Calculations with SIESTA at the vdW-DF-C09 level furnish the formation energy, density and mean nearest-neighbour distance of the 9 crystals of space group I4/mmm collected in the following table. The column giving the mean atomic mass is derived from the formula, not from the calculations.

```
crystal  formation energy (eV/atom)  density (g/cm³)  mean nearest-neighbour distance (Å)  mean atomic mass (u)
Cu2PdH2                        0.02              9.1                                1.796                    47
ZnGe4S5                       -0.59              4.5                                2.551                    52
CdGe4S5                       -0.60              4.7                                2.700                    56
K2AgF4                        -2.38              3.6                                2.266                    37
HgGe4S5                       -0.55              5.4                                2.649                    65
Sr2SnO4                       -2.65              5.6                                2.154                    51
MgCu2                         -0.02              6.1                                2.544                    50
SrCo2P2                       -0.92              5.6                                2.392                    53
Sn5Te4S                       -0.38              6.2                                3.054                   114
```

At 3.054 Å, the mean nearest-neighbour distance of Sn5Te4S is the largest in the table, whereas that of Cu2PdH2, at 1.796 Å, is the smallest. On the whole, crystals with a higher mean atomic mass also have a larger mean nearest-neighbour distance, though the tendency is not without exceptions.

The tendency does not hold for Cu2PdH2 and K2AgF4. Although the mean atomic mass of Cu2PdH2 is higher (47 u as against 37 u), its mean nearest-neighbour distance of 1.796 Å is smaller than the 2.266 Å of K2AgF4. Replacing one element by the one below it in the same group does not change the mean nearest-neighbour distance in a consistent direction, as the series ZnGe4S5 2.551 Å, CdGe4S5 2.700 Å, HgGe4S5 2.649 Å shows.